## Maximum atomic spin moment and bulk modulus for crystals of three elements

This page collects calculated maximum atomic spin moment and bulk modulus for 16 crystals of three elements. The calculations used PBEsol as implemented in the unnamed code.

| crystal | max. spin moment of an atom (μB) | bulk modulus (GPa) |
|---|---|---|
| Sm2TeS2 (P-3m1) | 5.3 | 51.4 |
| ZrVN2 (P4/mmm) | 0.6 | 254.8 |
| Fe2Co3Ge (P-3m1) | 2.8 | 212.1 |
| FeNi6Pt (Fm-3m) | 3.0 | 232.2 |
| Mg2VO3 (Immm) | 2.1 | 172.4 |
| Gd3GaO6 (R3) | 6.9 | 142.4 |
| Fe2CoGe (F-43m) | 2.7 | 226.2 |
| VBe3O4 (Pm-3m) | 1.7 | 227.4 |
| Al2Ni5Pt (I4/mmm) | 0.3 | 210.3 |
| KCrS2 (R-3m) | 2.7 | 61.9 |
| RePbF6 (R-3m) | 1.7 | 64.2 |
| AlFeCo2 (Heusler) | 2.7 | 208.9 |
| Ca3VS4 (Pm-3m) | 2.5 | 67.7 |
| BaMnF6 (Fm-3m) | 2.5 | 45.9 |
| Li2FeO2 (Immm) | 1.7 | 99.8 |
| Sr3Fe2O5 (Immm) | 2.1 | 103.0 |

Of all entries, Gd3GaO6 reaches the largest maximum atomic spin moment with 6.9 μB, while Al2Ni5Pt stays at 0.3 μB, the smallest value listed. Knowing the bulk modulus of a crystal in this table says little about its maximum atomic spin moment.